### Crystals that contain molybdenum compared by basal-plane thermal expansion coefficient at 300 K and Grüneisen parameter

Below are 12 crystals that contain molybdenum. Their basal-plane thermal expansion coefficient at 300 K and Grüneisen parameter were calculated using PET-OMAD-S as implemented in UPET 0.3.1. The mean atomic mass column is derived from the formula and is not a result of the runs.

\begin{tabular}{lrrrr}
\hline
crystal & structure & mean atomic mass (u) & basal-plane thermal expansion coefficient at 300 K (×10⁻⁶/K) & Grüneisen parameter at 300 K \\
\hline
MoP & NiAs type & 63.5 & 16.35 & 2.317 \\
ZrMoN2 & P-6m2 & 53.8 & 14.57 & 1.938 \\
HfMoC2 & P-3m1 & 74.6 & 12.12 & 2.417 \\
Al5Mo & P6\_322 & 38.5 & 10.61 & 1.649 \\
MoSiGe & I4mm & 65.6 & 7.95 & 1.771 \\
MoSi2 & I4/mmm & 50.7 & 7.32 & 1.651 \\
TiMoN2 & P-6m2 & 43.0 & 5.46 & 1.591 \\
Ta2MoN3 & P-6m2 & 83.3 & 5.37 & 1.712 \\
WMo3 & P4/mmm & 117.9 & 5.35 & 1.727 \\
TaMo3 & P4/mmm & 117.2 & 5.33 & 1.584 \\
TaMo2 & I4/mmm & 124.3 & 5.00 & 1.531 \\
MoB2 & P6\_3/mmc & 39.2 & 4.93 & 1.355 \\
\hline
\end{tabular}

The Grüneisen parameter generally follows the basal-plane thermal expansion coefficient at 300 K: where one is larger, the other is usually larger. The tendency does not hold for Al5Mo against WMo3: the basal-plane thermal expansion coefficient at 300 K is larger for Al5Mo (10.61 ×10⁻⁶/K against 5.35 ×10⁻⁶/K), whereas its Grüneisen parameter is smaller (1.649 against 1.727). The Grüneisen parameter ranges from 1.355 for MoB2 to 2.417 for HfMoC2.